For this exercise, the maximum shift of a host atom and defect formation energy of 6 point defects in crystals that contain tin were calculated with PBEsol, using the unnamed code, and collected in the table below.

```
crystal    crystal structure                                             defect  max. shift of a host atom (Å)  defect formation energy (eV)
Si3Ge3SnC               Pmm2                Ge-on-Sn antisite, cell of 32 atoms                           0.15                          -0.3
Ba2ZrSnO6             P4/mmm                  Sn interstitial, cell of 31 atoms                           0.91                           8.4
CdSn3Se4                R-3m  Se-on-Sn antisite (site 2 of 2), cell of 32 atoms                           0.30                           1.7
Sn4TeS7                    –   S vacancy (site 3 of 3), sheet, cell of 35 atoms                           0.33                           2.1
NiCuAgSn              P2_1/m                       Cu vacancy, cell of 31 atoms                           0.18                           0.1
CuPd2Sn               P4/mmm                       Sn vacancy, cell of 31 atoms                           0.09                           2.0
```

At one end of the range stood the Sn interstitial in Ba2ZrSnO6, with a maximum shift of a host atom of 0.91 Å, the largest maximum shift of a host atom in the table. At the other end stood the Sn vacancy in CuPd2Sn, with 0.09 Å. Crystals with a higher defect formation energy mostly had a larger maximum shift of a host atom as well, though the tendency was not strict. Comparing the Sn vacancy in CuPd2Sn with the Cu vacancy in NiCuAgSn gave a counterexample. The defect formation energy of the Sn vacancy in CuPd2Sn, 2.0 eV, was higher than that of the Cu vacancy in NiCuAgSn, 0.1 eV, whereas its maximum shift of a host atom, 0.09 Å, was smaller than the 0.18 Å found for the Cu vacancy in NiCuAgSn.